Density of states near the Fermi level and lattice parameter a of crystals of space group P4/mmm that contain carbon

Here we report the density of states near the Fermi level and lattice parameter a for 11 crystals of space group P4/mmm that contain carbon, all calculated with PBE using Quantum ESPRESSO.

| crystal | DOS within 0.2 eV of the Fermi level (states/eV per atom) | a (Å) |
|---|---|---|
| HfTiC2 | 0.1 | 3.196 |
| ZrTiC2 | 0.2 | 3.219 |
| Hf2CN | 0.2 | 3.251 |
| HfTaC2 | 0.3 | 3.226 |
| ZrTaC2 | 0.3 | 3.245 |
| TiTaC2 | 0.3 | 3.122 |
| TaWC2 | 0.4 | 3.124 |
| TaVC2 | 0.5 | 3.077 |
| NbVCN | 0.6 | 3.033 |
| NbMoCN | 0.7 | 3.135 |
| Mn2FeSnC | 0.9 | 3.882 |

The density of states near the Fermi level and the lattice parameter a show no clear relation in this table. At 3.882 Å, the lattice parameter a of Mn2FeSnC is the largest in the table. NbVCN sits at the other end with 3.033 Å.